The ionisation energy, surface energy and band gap of 16 films that contain zinc were calculated with PBEsol by means of Quantum ESPRESSO 7.5. The values are reported in the table below.

```
crystal            crystal structure    film  ionisation energy (eV)  surface energy (J/m²)  band gap (eV)
LiZnPS4(100)                     I-4   5.7 Å                   6.315                  0.304           2.65
LiZnN(110)              half-Heusler   5.2 Å                   4.066                  1.214           0.72
Mg5ZnO6(010)                    Cmmm  12.7 Å                   4.393                  0.977           2.43
Zn4CdSeS4(11-20)                 R3m   5.8 Å                   5.891                  0.480           2.12
Mg2Zn2CdS5(11-20)                R3m   3.9 Å                   6.155                  0.398           2.58
ZnGeN2(100)                   Pna2_1   8.2 Å                   5.592                  1.727           1.20
Zn3Se2S(100)                  Cmc2_1  17.6 Å                   5.789                  0.386           1.89
ZnCdTe2(11-20)                  P3m1   6.6 Å                   5.468                  0.256           1.92
MgZnSe2(11-20)                   R3m   8.2 Å                   5.977                  0.430           2.26
YZnPO(11-20)                    R-3m   7.7 Å                   4.245                  1.058           1.41
ZnHgSeS(11-20)                  P3m1   6.1 Å                   5.850                  0.271           1.52
ZnCd3Se2S2(11-20)                R3m   4.1 Å                   5.895                  0.278           2.11
CdZnS2(11-20)                    R3m  11.8 Å                   5.988                  0.401           1.80
ZnO(001)                   rock salt   4.3 Å                   5.287                  0.752           0.85
MgZn3S4(100)                  Pmn2_1   5.7 Å                   6.170                  0.530           2.87
HgZnTe2(11-20)                   R3m   6.7 Å                   5.064                  0.240           1.06
```

In general, a larger band gap is accompanied by a higher ionisation energy, although the relation is not strict. An exception is provided by Mg5ZnO6(010) and ZnHgSeS(11-20). The band gap is larger for Mg5ZnO6(010), at 2.43 eV compared with 1.52 eV, yet the ionisation energy of Mg5ZnO6(010) is lower, at 4.393 eV compared with 5.850 eV.

A similar exception is presented by Zn4CdSeS4(11-20) relative to CdZnS2(11-20). The band gap of Zn4CdSeS4(11-20) is larger (2.12 eV against 1.80 eV), while its ionisation energy is lower, with 5.891 eV compared with 5.988 eV. The 4 crystals that contain magnesium have a mean band gap of 2.54 eV, while the mean for the remaining crystals is 1.60 eV. At one end of the range lies MgZn3S4(100), with a band gap of 2.87 eV, and at the other end lies LiZnN(110), with a band gap of 0.72 eV.